### Minimum optical phonon frequency, band gap and Poisson's ratio for a set of crystals of three elements

For 8 crystals of three elements, the table shows the minimum optical phonon frequency, band gap and Poisson's ratio. These were obtained from PBE calculations in the unnamed plane-wave code.

| crystal | structure | min. optical phonon at Γ (cm⁻¹) | band gap (eV) | Poisson's ratio |
|---|---|---|---|---|
| SrClF | P4/nmm | 98.4 | 5.946 | 0.29 |
| TiWSi2 | P-6m2 | 158.8 | 0.000 | 0.29 |
| Fe5Ni4Pt | Pmmm | 48.7 | 0.000 | 0.30 |
| TaFeSb | half-Heusler | 175.7 | 0.859 | 0.28 |
| In2HgS4 | P-42m | 42.1 | 1.038 | 0.28 |
| GdLuIn2 | Heusler | 93.5 | 0.000 | 0.33 |
| Zr2GeO6 | C2 | 67.0 | 4.487 | 0.00 |
| TaNbN2 | P4/mmm | −301.0 | 0.000 | 0.33 |

As a tendency, the Poisson's ratio is lower in crystals whose band gap is larger. This does not hold for every pair. SrClF and TaFeSb go against this tendency. The band gap of SrClF is larger, 5.946 eV against 0.859 eV. Yet its Poisson's ratio is higher, 0.29 against 0.28. Negative values in the table denote imaginary frequencies. An imaginary frequency means that the structure is not stable in this form.